Computed density and density of states near the Fermi level of crystals that contain hafnium

Gathered in the table are 12 crystals that contain hafnium, together with their density and density of states near the Fermi level as calculated with SIESTA 5.4.2 using RPBE.

```
crystal            density (g/cm³)  DOS within 0.2 eV of the Fermi level (states/eV per atom)
HfH2 (I4/mmm)                11.16                                                      0.192
HfNbCo4Si4 (Cmmm)             7.69                                                      0.521
HfTiVN3 (P3m1)                8.60                                                      0.525
SrHfSb6 (Cm)                  6.73                                                      0.476
HfWO4 (Cmmm)                  9.49                                                      0.794
HfTiCo4Si4 (Cmmm)             7.11                                                      0.570
HfTaCo4Si4 (Cmmm)             8.82                                                      0.507
HfSiCN (P4/mmm)               8.32                                                      0.288
Hf2Ta3C5 (R-3m)              13.44                                                      0.257
HfTi3N2 (Amm2)                7.17                                                      0.503
Zr3HfC4 (C2/m)                7.91                                                      0.147
HfTaSi4 (F222)                8.39                                                      0.237
```

Across the table, the density and the density of states near the Fermi level appear largely unrelated. The density spans the range from 6.73 g/cm³ for SrHfSb6 to 13.44 g/cm³ for Hf2Ta3C5. For the 3 crystals that contain tantalum, the mean density comes to 10.22 g/cm³, and for the remaining crystals to 8.24 g/cm³. As is usual for RPBE, the calculated volumes are likely to be slightly larger than measured values, and the densities correspondingly slightly too low.